We calculated the surface energy, density of states near the Fermi level and work function of 8 films with (101) faces with PBE in Quantum ESPRESSO 7.5. The results are collected in the table.

```
crystal,crystal structure,film,surface energy (J/m²),DOS within 0.2 eV of the Fermi level (states/eV per atom),work function (eV)
ZnIn2(101),I4/mcm,10.9 Å,0.465,0.5,3.97
MoN(101),I4/mmm,8.3 Å,1.892,0.7,4.39
NiRu(101),P4/mmm,8.5 Å,2.031,1.5,5.13
Co2NiSi6(101),I4/mmm,7.4 Å,1.562,0.5,4.91
HfWO4(101),P4/mmm,8.7 Å,0.871,0.6,3.83
TiH2(101),I4/mmm,10.2 Å,1.296,0.6,4.13
Ta2Si(101),I4/mcm,7.9 Å,2.576,0.8,4.04
In(101),I4/mmm,11.1 Å,0.299,0.5,3.70
```

The largest work function belongs to NiRu(101) (5.13 eV). The smallest belongs to In(101) (3.70 eV). The work function and the surface energy tend to rise together: a larger work function usually comes with a higher surface energy. Co2NiSi6(101) does not follow this tendency: its work function is larger than that of Ta2Si(101) (4.91 eV compared with 4.04 eV), yet its surface energy is lower (1.562 J/m² compared with 2.576 J/m²).